Here are density, mean nearest-neighbour distance and formation energy of 17 crystals that contain carbon. Every number comes from a PET-OMat-S calculation in UPET.

```
crystal            density (g/cm³)  mean nearest-neighbour distance (Å)  formation energy (eV/atom)
SrZrC4 (C2/m)                4.416                               1.6942                       −0.02
MgAlB2C2 (Pmm2)              2.507                               1.8562                        0.27
Ge4SnC3 (P3m1)               5.738                               1.9921                        0.65
Ti2Mo2CN (Imm2)              6.858                               2.0518                       −0.63
ZrSi3Ge2C2 (Pm)              4.660                               2.0791                       −0.03
TaC (zinc blende)           11.338                               2.0937                       −0.11
TiNb5CrWC4 (Pm)              8.247                               2.1252                       −0.41
NbSi3Ge3C (R3m)              4.526                               2.1267                        0.33
TiTaC2 (Imma)                9.767                               2.2008                       −0.82
NbWC2 (P4/mmm)              11.421                               2.2153                       −0.12
Ti2TaSiC2 (P-6m2)            7.345                               2.2369                       −0.79
LaRe2SiC (Cmcm)             11.038                               2.2471                       −0.44
Ti3TlC (Pm-3m)               7.744                               2.3053                       −0.47
ZrNbC2 (P-6m2)               6.833                               2.3155                       −0.14
GePb6C5 (Cm)                 8.977                               2.3585                        1.30
ScNbInC (P-6m2)              6.424                               2.4525                       −0.55
Na2Mg2TeC (Pmm2)             2.625                               2.5218                        0.05
```

There is no discernible trend of mean nearest-neighbour distance with density among these entries. Mean nearest-neighbour distance ranges from 1.6942 Å for SrZrC4 to 2.5218 Å for Na2Mg2TeC.